Beryllium vacancies: defect formation energy, maximum shift of a host atom and outward shift of the neighbours

Using r2SCAN as implemented in the unnamed code, we obtain the defect formation energy, maximum shift of a host atom and outward shift of the neighbours of 10 beryllium vacancies, shown in the table.

```
crystal     crystal structure                                      defect  defect formation energy (eV)  max. shift of a host atom (Å)  mean outward shift of neighbours (Å)
ZrHfBe10               P6/mmm  Be vacancy (site 3 of 3), cell of 35 atoms                           2.7                            0.1                                  0.01
ZrBe5                  P6/mmm  Be vacancy (8-fold site), cell of 53 atoms                           2.4                            0.1                                  0.03
Be12Pt                 I4/mmm  Be vacancy (site 2 of 3), cell of 51 atoms                           0.1                            0.1                                 -0.03
Be4Se3S                 P-43m                Be vacancy, cell of 63 atoms                           4.1                            0.1                                  0.04
MgBe2As2                P-3m1                Be vacancy, cell of 44 atoms                           1.3                            0.1                                  0.04
YNbBe2Si2               P-3m1                Be vacancy, cell of 23 atoms                           0.8                            0.1                                 -0.12
BeCdSn2As4              I-42m                Be vacancy, cell of 31 atoms                           2.2                            0.2                                 -0.15
ZnBe5O6                    Cm  Be vacancy (site 5 of 5), cell of 35 atoms                           8.8                            0.3                                  0.25
RbBe2BO3F2                R32                Be vacancy, cell of 35 atoms                          11.0                            0.3                                  0.11
KBe2BO3F2                 R32                Be vacancy, cell of 35 atoms                          10.9                            0.4                                  0.09
```

Of all crystals listed, the Be vacancy in RbBe2BO3F2 shows the highest defect formation energy, at 11.0 eV, while the Be vacancy in Be12Pt shows the lowest, at 0.1 eV. The defect formation energy mostly increases along with the outward shift of the neighbours: a larger outward shift of the neighbours usually comes with a higher defect formation energy. The tendency does not hold for the Be vacancy in MgBe2As2 and the Be vacancy in ZrHfBe10. With an outward shift of the neighbours of 0.04 Å, the Be vacancy in MgBe2As2 exceeds the Be vacancy in ZrHfBe10 (0.01 Å) in this respect, but its defect formation energy of 1.3 eV is lower than that of the Be vacancy in ZrHfBe10, which is 2.7 eV. Another exception involves the Be vacancy in Be12Pt and the Be vacancy in BeCdSn2As4. The outward shift of the neighbours of the Be vacancy in Be12Pt is larger, at -0.03 Å compared with -0.15 Å, but its defect formation energy of 0.1 eV is lower than the 2.2 eV of the Be vacancy in BeCdSn2As4. The mean defect formation energy is 10.2 eV among the 3 crystals that contain oxygen and 1.9 eV among the others.

We consider neutral defects only, and the energies assume atoms exchanged with the pure elements.